## Computed Poisson's ratio, longitudinal speed of sound and Young's modulus for a set of crystals that contain zinc

Using PBEsol+D3(BJ) as implemented in GPAW 26.7.0, we computed the Poisson's ratio, longitudinal speed of sound and Young's modulus of 6 crystals that contain zinc, and the table shows them side by side.

```
crystal           Poisson's ratio  longitudinal speed of sound (km/s)  Young's modulus (GPa)
ZnCd3Te4 (P-43m)            0.353                                 3.4                     43
MgZnSe2 (P-6m2)             0.378                                 4.3                     45
ZnCd3Se4 (P-43m)            0.370                                 3.8                     48
Zn4SeS3 (P-43m)             0.321                                 5.2                     87
ZnO (rock salt)             0.329                                 6.5                    204
MgZnO2 (P4/mmm)             0.261                                 7.7                    264
```

In most rows, Young's modulus and Poisson's ratio pull in opposite directions: a higher Young's modulus usually comes with a lower Poisson's ratio. The rule does not hold for every pair. MgZnSe2 has a higher Young's modulus than ZnCd3Te4 (45 GPa against 43 GPa), yet a higher Poisson's ratio (0.378 against 0.353). Those that contain selenium, 3 in all, reach a mean Poisson's ratio of 0.356, while the remaining crystals average 0.314. No other crystal in the table reaches the Poisson's ratio of MgZnSe2, 0.378, and none falls below that of MgZnO2, 0.261.